## Crystals of space group Pm that contain bismuth: density, volume per atom and band gap

For each of 6 crystals of space group Pm that contain bismuth, the table gives density, volume per atom and band gap. These are r2SCAN results obtained with VASP.

\begin{tabular}{lrrr}
\hline
crystal & density (g/cm³) & volume per atom (Å³) & band gap (eV) \\
\hline
In3Ag3Bi2 & 9.07 & 24.84 & 0.000 \\
AlGaBi4Sb6 & 7.13 & 32.30 & 0.000 \\
NiCu4AgBi2 & 10.53 & 16.54 & 0.000 \\
Bi5Sb3Te12 & 6.70 & 36.47 & 0.720 \\
Bi5Sb3Se12 & 6.65 & 29.45 & 1.077 \\
Bi5Sb3S12 & 5.75 & 25.91 & 1.494 \\
\hline
\end{tabular}

Band gap decreases at every step down the group in the series Bi5Sb3S12 1.494 eV, Bi5Sb3Se12 1.077 eV, Bi5Sb3Te12 0.720 eV. The table shows a tendency toward a lower density in crystals with a larger band gap.